For 12 crystals that contain cadmium, the effective electron mass, effective hole mass, mean nearest-neighbour distance and density were calculated with PBEsol, using VASP, and are listed below.

```
crystal        structure  electron mass (mₑ)  hole mass (mₑ)  mean nearest-neighbour distance (Å)  density (g/cm³)
Ca2CdC3N6           C2/m                0.95            1.08                                1.529            3.122
CdPb4Se5           I-4m2                0.56            0.57                                2.852            6.075
Cs2CdPbF6           R-3m                0.54            1.64                                2.465            5.829
MgZnCd2S2O2         Amm2                0.16            0.42                                2.121            4.525
Zn4CdSeS4            R3m                0.14            0.35                                2.350            4.614
Mg3ZnCd2Se6           P1                0.13            0.38                                2.532            4.429
ZnCd6S7               Cm                0.12            0.29                                2.467            4.782
ZnCdCu4Si2Se8         Pm                0.08            0.22                                2.352            5.434
Zn2Cd4Se5S          P3m1                0.07            0.23                                2.514            5.431
Zn2Cd2Te3Se           C2                0.07            0.16                                2.575            5.777
Cd5Te4Se             I-4                0.05            0.13                                2.729            5.807
Cd5HgTe6            P31m                0.04            0.12                                2.812            6.166
```

As a tendency, the crystals with the higher densities also have the larger mean nearest-neighbour distances. Compared with Mg3ZnCd2Se6, ZnCdCu4Si2Se8 has a higher density (5.434 g/cm³ against 4.429 g/cm³) but a mean nearest-neighbour distance that is smaller (2.352 Å against 2.532 Å). This pair runs against the tendency.

Of all entries, Cd5HgTe6 has the highest density (6.166 g/cm³) and Ca2CdC3N6 the lowest density (3.122 g/cm³). The mean density is 5.917 g/cm³ among the 3 crystals that contain tellurium and 4.916 g/cm³ among the others.